### A computational survey of density, minimum optical phonon frequency and maximum zone-centre phonon frequency without LO shift in crystals that contain tellurium

This table collects PBEsol results for the density, minimum optical phonon frequency and maximum zone-centre phonon frequency without LO shift of 8 crystals that contain tellurium. I performed the calculations with VASP 6.6.1.

| crystal | structure | density (g/cm³) | min. optical phonon at Γ (cm⁻¹) | max. phonon at Γ, no LO shift (cm⁻¹) |
|---|---|---|---|---|
| PtTe | WC type | 12.2 | 57.1 | 70.31 |
| Pb2TeSe | P3m1 | 6.7 | 28.6 | 121.05 |
| SnPb3Te4 | R3m | 7.9 | 13.7 | 85.04 |
| CdPbTe2 | Pmn2_1 | 7.7 | 23.4 | 119.57 |
| MgCdTeSe | P4/mmm | 5.9 | -29.4 | 206.02 |
| LiScTe4 | P2_1/c | 5.6 | 28.6 | 289.37 |
| CrTe | NiAs type | 7.1 | 126.4 | 226.41 |
| K2LaAlTe4 | C2/m | 4.6 | 44.5 | 244.12 |

I find the highest density for PtTe and the lowest for K2LaAlTe4, at 12.2 g/cm³ and 4.6 g/cm³ respectively. Across the table, the maximum zone-centre phonon frequency without LO shift and the density broadly move in opposite directions. An exception: LiScTe4 has a higher maximum zone-centre phonon frequency without LO shift than K2LaAlTe4 (289.37 cm⁻¹ against 244.12 cm⁻¹), yet its density of 5.6 g/cm³ is higher than the 4.6 g/cm³ of K2LaAlTe4.

Following common practice, I give imaginary phonon frequencies in the table as negative values, and each of them marks the structure as unstable in this form.